### Calculated density of states near the Fermi level and Fermi velocity for crystals that contain copper

Listed here are 10 crystals that contain copper with their density of states near the Fermi level and Fermi velocity, as calculated with TPSS in VASP 6.6.1. Before these calculations I relaxed the crystal structures with a different method, PBEsol. The mean atomic mass in the table is not a result of the calculations. It follows directly from the formula.

```
crystal               DOS within 0.2 eV of the Fermi level (states/eV per atom)  mean Fermi velocity (×10⁵ m/s)  mean atomic mass (u)
Cu2PI (R-3m)                                                               0.53                             6.5                  71.2
NiCuAuSn (F-43m)                                                           0.45                             7.3                 109.5
Ti2CoCu (Pm)                                                               0.93                             2.3                  54.6
CuSiC (half-Heusler)                                                       0.50                             6.4                  34.5
GaCu2Ir (Heusler)                                                          0.44                             6.9                  97.3
Ta2CoCu (Amm2)                                                             0.97                             1.9                 121.1
Ga2InCu (P4/mmm)                                                           0.41                            12.1                  79.5
CuO (P4_2/mmc)                                                             0.54                             3.1                  39.8
Nb2CoCu (Pm)                                                               0.97                             2.8                  77.1
Al2CdCu (P-3m1)                                                            0.33                            10.2                  57.5
```

I find the highest Fermi velocity for Ga2InCu and the lowest for Ta2CoCu, at 12.1 ×10⁵ m/s and 1.9 ×10⁵ m/s respectively. Where one crystal has a higher Fermi velocity than another, its density of states near the Fermi level is usually lower.

Compare Cu2PI and CuSiC. Although the Fermi velocity of Cu2PI (6.5 ×10⁵ m/s) is higher than that of CuSiC (6.4 ×10⁵ m/s), the density of states near the Fermi level of Cu2PI (0.53 states/eV per atom) is higher than that of CuSiC (0.50 states/eV per atom). I compared the 3 crystals that contain cobalt with the remainder. Their mean Fermi velocity is 2.3 ×10⁵ m/s, that of the others 7.5 ×10⁵ m/s.